Calculated band gap and refractive index of crystals that contain beryllium

This page gathers band gap and refractive index for 10 crystals that contain beryllium. None of these numbers are measured. They come from r2SCAN calculations run in the unnamed code.

| crystal | structure | band gap (eV) | long-wavelength refractive index |
|---|---|---|---|
| Mg3BeTe4 | P-43m | 2.945 | 2.331 |
| MgBeC4 | Cmmm | 2.416 | 2.159 |
| MgBe2P2 | P-3m1 | 1.067 | 2.938 |
| BeSe | zinc blende | 3.125 | 2.360 |
| MgBe2As2 | P-3m1 | 0.861 | 3.065 |
| BeTe | zinc blende | 2.375 | 2.623 |
| ZnBeSe2 | P-4m2 | 3.016 | 2.443 |
| BeO | zinc blende | 7.786 | 1.719 |
| MgBe2N2 | P-3m1 | 4.789 | 2.090 |
| ZnBeCdTe3 | Cc | 2.049 | 2.736 |

Crystals with a higher refractive index tend to have a smaller band gap, though not in every case. Not every pair follows this. For BeSe the refractive index is 2.360 and the band gap is 3.125 eV. For MgBeC4 they are 2.159 and 2.416 eV. So the higher refractive index here comes with the larger band gap. The series MgBe2N2 2.090, MgBe2P2 2.938, MgBe2As2 3.065 shows a steady rise in refractive index as one element moves down its group. The highest refractive index in the table belongs to MgBe2As2 (3.065). The lowest refractive index belongs to BeO (1.719).